We calculated the effective electron mass and band gap of 6 crystals of space group P-3m1 that contain oxygen with rVV10, using the unnamed code. The results are collected in the table.

```
crystal,electron mass (mₑ),band gap (eV)
In2Ge2O5,0.161,0.329
Ga2Ge2O5,0.198,0.678
Y2Ge2O5,0.407,0.757
Lu2Ge2O5,0.348,0.811
Sc2Ge2O5,0.669,1.061
MgMn2O8,3.144,1.488
```

No crystal in the table exceeds the band gap of MgMn2O8, which is 1.488 eV, and none falls below that of In2Ge2O5, which is 0.329 eV. If one sorts the crystals by effective electron mass, the band gap mostly increases along with it: a larger effective electron mass tends to come with a larger band gap. Compare Y2Ge2O5 with Lu2Ge2O5. The effective electron mass of Y2Ge2O5 is larger (0.407 mₑ against 0.348 mₑ), while its band gap is smaller (0.757 eV against 0.811 eV), contrary to the tendency.